For 8 crystals that contain sodium, we calculated the mean nearest-neighbour distance and band gap with r2SCAN, using the unnamed code, and the results are collected in the table below.

```
crystal       structure  mean nearest-neighbour distance (Å)  band gap (eV)
NaSb        zinc blende                               3.0081            0.0
NaCdSb             Pnma                               2.9968            0.4
Na3SI             Pm-3m                               2.8589            3.1
NaSbSe2            Pmmn                               2.8395            0.3
NaAlGe           P4/nmm                               2.7765            0.0
NaLiSn4As4         P2/m                               2.7413            0.0
NaY2CuS4           Cmcm                               2.5552            1.2
NaCrO2             R-3m                               2.0982            2.5
```

Sorting the crystals by mean nearest-neighbour distance brings no visible order to their band gap. The mean nearest-neighbour distance of Na3SI (2.8589 Å) is close to that of NaSbSe2 (2.8395 Å), whereas their band gap is clearly different (3.1 eV and 0.3 eV). The mean band gap is 0.2 eV among the 3 crystals that contain antimony and 1.4 eV among the rest.